## Computed maximum shift of a host atom, outward shift of the neighbours and defect formation energy for point defects in crystals that contain germanium

Below are 12 point defects in crystals that contain germanium with their maximum shift of a host atom, outward shift of the neighbours and defect formation energy. The values come from calculations with PBE, run in GPAW.

| crystal | crystal structure | defect | max. shift of a host atom (Å) | mean outward shift of neighbours (Å) | defect formation energy (eV) |
|---|---|---|---|---|---|
| Nb3Ge | Pm-3n | Nb-on-Ge antisite, cell of 32 atoms | 0.035 | 0.029 | 0.99 |
| Si3Ge5 | Cm | Si-on-Ge antisite (site 4 of 10), cell of 32 atoms | 0.047 | -0.038 | -0.10 |
| Si3Ge2 | R3m | Si-on-Ge antisite (site 1 of 4), cell of 40 atoms | 0.047 | -0.039 | -0.12 |
| GeSnO4 | P2_1/c | Ge-on-Sn antisite, cell of 24 atoms | 0.114 | -0.101 | 0.89 |
| Ge5Sn3 | P3m1 | Sn-on-Ge antisite (site 4 of 5), cell of 32 atoms | 0.121 | 0.105 | -0.02 |
| Ge7Sn | Pmm2 | Sn-on-Ge antisite (site 3 of 7), cell of 32 atoms | 0.128 | 0.109 | 0.27 |
| Ge3TeSeS | Cm | Te-on-S antisite, −1.5% biaxial strain in the (11-20) plane, cell of 24 atoms | 0.193 | 0.185 | 0.45 |
| Si2Ge3Sn | P3m1 | Si-on-Sn antisite (site 1 of 2), cell of 36 atoms | 0.201 | -0.180 | -0.29 |
| Si4Ge | Imma | Si vacancy (site 2 of 4), cell of 29 atoms | 0.245 | -0.157 | 3.10 |
| Si3Ge4Sn | P3m1 | Si vacancy (site 1 of 6), cell of 47 atoms | 0.307 | -0.261 | 2.28 |
| Si7Ge | P-43m | Si vacancy (next to 4 Si), cell of 31 atoms | 0.449 | -0.292 | 3.45 |
| SiGe | Cm | Si vacancy (site 3 of 4), cell of 31 atoms | 0.495 | -0.329 | 2.05 |

In general, the larger the maximum shift of a host atom, the smaller the outward shift of the neighbours. One exception is the Te-on-S antisite in Ge3TeSeS against the Si-on-Ge antisite in Si3Ge2. The Te-on-S antisite in Ge3TeSeS has the larger maximum shift of a host atom (0.193 Å against 0.047 Å), but its outward shift of the neighbours is larger: 0.185 Å against -0.039 Å. The Sn-on-Ge antisite in Ge7Sn against the Si-on-Ge antisite in Si3Ge5 is a further exception. For the Sn-on-Ge antisite in Ge7Sn the maximum shift of a host atom is 0.128 Å, for the Si-on-Ge antisite in Si3Ge5 it is 0.047 Å, so the Sn-on-Ge antisite in Ge7Sn has the larger maximum shift of a host atom. The outward shift of the neighbours of the Sn-on-Ge antisite in Ge7Sn is 0.109 Å, which is larger than -0.038 Å. The energies are for neutral defects. The reference for exchanged atoms is the pure elements.